Formation energy and lattice parameter a of crystals of space group P-6m2 that contain nitrogen

For 9 crystals of space group P-6m2 that contain nitrogen, the formation energy and lattice parameter a below were calculated with r2SCAN+D3(BJ) in GPAW 26.7.0. Mean atomic masses are taken from the formula and were not calculated.

| crystal | formation energy (eV/atom) | a (Å) | mean atomic mass (u) |
|---|---|---|---|
| B4SbN3 | 1.163 | 2.9725 | 25.88 |
| B4AsN3 | 0.181 | 2.7980 | 20.02 |
| B4PN3 | -0.300 | 2.7153 | 14.53 |
| ZnSnN2 | 0.685 | 3.4173 | 53.03 |
| CdSiN2 | 0.989 | 3.3539 | 42.13 |
| AlBPN | -0.560 | 3.1514 | 20.69 |
| GaBPN | -0.099 | 3.2164 | 31.38 |
| ZnGeN2 | 0.653 | 3.2279 | 41.51 |
| InBPN | 0.293 | 3.3992 | 42.65 |

Lattice parameter a and mean atomic mass mostly rise together here. Compare AlBPN and B4SbN3: the lattice parameter a is 3.1514 Å against 2.9725 Å, the mean atomic mass 20.69 u against 25.88 u, so AlBPN combines a larger lattice parameter a with a mean atomic mass that is lower.

These results do not establish that each crystal can be made, and some of them exist only on paper.